**Results for crystals that contain germanium: volume per atom, density of states near the Fermi level and formation energy**

The volume per atom, density of states near the Fermi level and formation energy of 11 crystals that contain germanium were computed with GPAW, using PBEsol, and are shown in the following table.

| crystal | structure | volume per atom (Å³) | DOS within 0.2 eV of the Fermi level (states/eV per atom) | formation energy (eV/atom) |
|---|---|---|---|---|
| Ru6SiGe | R-3m | 13.501 | 1.2 | 0.065 |
| V3Pd3Pt2Ge2 | P3m1 | 16.618 | 1.1 | 0.007 |
| Ru3Mo3SiGe2 | P-6 | 14.346 | 1.0 | -0.164 |
| MnCo2CuGe2 | P-3m1 | 11.969 | 0.8 | -0.129 |
| Ba2Ge3 | Imm2 | 31.092 | 0.6 | -0.488 |
| Ti2SiGe | Pmmm | 14.880 | 0.6 | -0.562 |
| TiTaSiGe | Pm | 15.363 | 0.5 | -0.527 |
| HfTiSiGe | Pmmm | 16.363 | 0.5 | -0.524 |
| GeSnSbCl | Amm2 | 24.369 | 0.5 | -0.164 |
| Ti3GeO4 | Imm2 | 10.595 | 0.4 | -2.206 |
| Ta3WSi2Ge2 | Pm | 15.833 | 0.4 | -0.198 |

In most cases, the crystals with a higher density of states near the Fermi level are also those with a higher formation energy. The tendency does not hold for Ti2SiGe and Ta3WSi2Ge2. With 0.6 states/eV per atom against 0.4 states/eV per atom, Ti2SiGe has the higher density of states near the Fermi level, but with -0.562 eV/atom against -0.198 eV/atom, its formation energy is lower. Ba2Ge3 and GeSnSbCl form a further exception. Of the two, Ba2Ge3 has the higher density of states near the Fermi level, 0.6 states/eV per atom versus 0.5 states/eV per atom for GeSnSbCl. Its formation energy, however, is lower: -0.488 eV/atom for Ba2Ge3 and -0.164 eV/atom for GeSnSbCl. Averaged over the 4 crystals that contain titanium, the formation energy is -0.955 eV/atom. The remaining crystals give a mean of -0.153 eV/atom. The highest formation energy in the table belongs to Ru6SiGe, at 0.065 eV/atom. The lowest belongs to Ti3GeO4, at -2.206 eV/atom.